Computed mean nearest-neighbour distance and formation energy for crystals that contain manganese

Below: mean nearest-neighbour distance and formation energy for 14 crystals that contain manganese, as calculated with PET-OMat-S in UPET 0.3.1.

```
crystal      structure  mean nearest-neighbour distance (Å)  formation energy (eV/atom)
MnPd7             Cmmm                                 2.74                     -0.1367
MnFe2Ni3          Pmmm                                 2.50                     -0.0365
Mn2ZnAu         P4/mmm                                 2.69                      0.0128
MnCu2SnS4        I-42m                                 2.35                     -0.4256
Mn2Fe5Pt          Amm2                                 2.46                      0.0421
HfMn2         P6_3/mmc                                 2.56                     -0.3085
GdMn2Ge2        I4/mmm                                 2.55                     -0.4966
MgMnSeS           Pmm2                                 2.47                     -0.9058
V2MnSi         Heusler                                 2.53                     -0.2459
MnInNiPd         F-43m                                 2.71                     -0.2175
MnCdTe2          I-42d                                 2.77                     -0.2932
MnFe2Ni7Pt2       Pmm2                                 2.51                     -0.1548
MnCoNi2           Pmm2                                 2.49                     -0.0521
MnCoPt2           Pmmm                                 2.68                     -0.2298
```

Comparing the mean nearest-neighbour distance with the formation energy gave no clear pattern for this set. The mean formation energy was -0.0497 eV/atom among the 3 crystals that contain iron and -0.2999 eV/atom among the rest. Mn2Fe5Pt came out with the highest formation energy (0.0421 eV/atom), while MgMnSeS had the lowest formation energy (-0.9058 eV/atom).